# Elemental crystals: density of states near the Fermi level and Fermi velocity

Listed: 12 elemental crystals, with their density of states near the Fermi level and Fermi velocity from PBE calculations in GPAW 26.7.0.

<table>
<tr><th>crystal</th><th>DOS within 0.2 eV of the Fermi level (states/eV per atom)</th><th>mean Fermi velocity (×10⁵ m/s)</th></tr>
<tr><td>Sb (fcc)</td><td>0.72</td><td>13.441</td></tr>
<tr><td>Ag (C2/m)</td><td>0.27</td><td>13.916</td></tr>
<tr><td>S (Pm-3m)</td><td>0.47</td><td>14.665</td></tr>
<tr><td>Hf (P6/mmm)</td><td>0.85</td><td>3.141</td></tr>
<tr><td>S (Pbam)</td><td>0.46</td><td>8.218</td></tr>
<tr><td>Hg (R-3m)</td><td>0.29</td><td>11.134</td></tr>
<tr><td>La (I4/mmm)</td><td>2.19</td><td>3.584</td></tr>
<tr><td>Zn (P6/mmm)</td><td>0.32</td><td>12.885</td></tr>
<tr><td>K (hcp)</td><td>0.74</td><td>7.928</td></tr>
<tr><td>Sn (Imma)</td><td>0.49</td><td>12.394</td></tr>
<tr><td>Ca (P6_3/mmc)</td><td>1.33</td><td>2.976</td></tr>
<tr><td>Cd (P6/mmm)</td><td>0.41</td><td>12.790</td></tr>
</table>

In most cases, the crystal with the higher Fermi velocity has the lower density of states near the Fermi level. Counterexample: Sb and Hg. Fermi velocity: 13.441 ×10⁵ m/s and 11.134 ×10⁵ m/s. Density of states near the Fermi level: 0.72 states/eV per atom and 0.29 states/eV per atom. So Sb has the higher Fermi velocity and yet the higher density of states near the Fermi level. S (Pm-3m) has the highest Fermi velocity in the table, 14.665 ×10⁵ m/s, and Ca the lowest, 2.976 ×10⁵ m/s.